We calculated the band gaps of 13 crystals of three elements with PBE0@PBE, using GPAW, and collect the values below. Before these calculations, all structures were relaxed with a different method, PBEsol. The mean atomic mass listed here is derived from the formula rather than calculated.

| crystal | structure | mean atomic mass (u) | band gap (eV) |
|---|---|---|---|
| Mg3B2O6 | Pnnm | 17.3 | 8.0 |
| LiNbO2 | P6_3/mmc | 33.0 | 3.1 |
| AlGa2N3 | I-4m2 | 34.7 | 4.4 |
| KBaH3 | cubic perovskite | 35.9 | 3.5 |
| CsK3F4 | Pm-3m | 40.8 | 7.9 |
| BaPbF6 | R-3m | 57.3 | 6.0 |
| SrHfO3 | Pnma | 62.8 | 6.8 |
| ZrHf3O8 | P-42m | 62.9 | 7.1 |
| LiGaTe2 | P-4m2 | 83.0 | 2.1 |
| KInTe2 | I4/mcm | 102.3 | 2.3 |
| RbYTe2 | R-3m | 107.4 | 2.7 |
| ZnCd3Te4 | P-43m | 114.1 | 2.3 |
| Pb2TeS | C2/m | 143.5 | 1.4 |

The band gap is largest for Mg3B2O6 at 8.0 eV and smallest for Pb2TeS at 1.4 eV. The table shows a tendency for the mean atomic mass to drop as the band gap rises. ZrHf3O8 and LiNbO2 go against this tendency. ZrHf3O8 has the larger band gap (7.1 eV against 3.1 eV), yet its mean atomic mass, 62.9 u, is higher than that of LiNbO2, 33.0 u. The comparison of SrHfO3 with KBaH3 gives one more exception. With 6.8 eV, the band gap of SrHfO3 is larger than the 3.5 eV of KBaH3, but the mean atomic mass of SrHfO3 is higher, 62.8 u against 35.9 u. Averaged over the 5 crystals that contain tellurium, the band gap is 2.2 eV. The remaining crystals average 5.8 eV.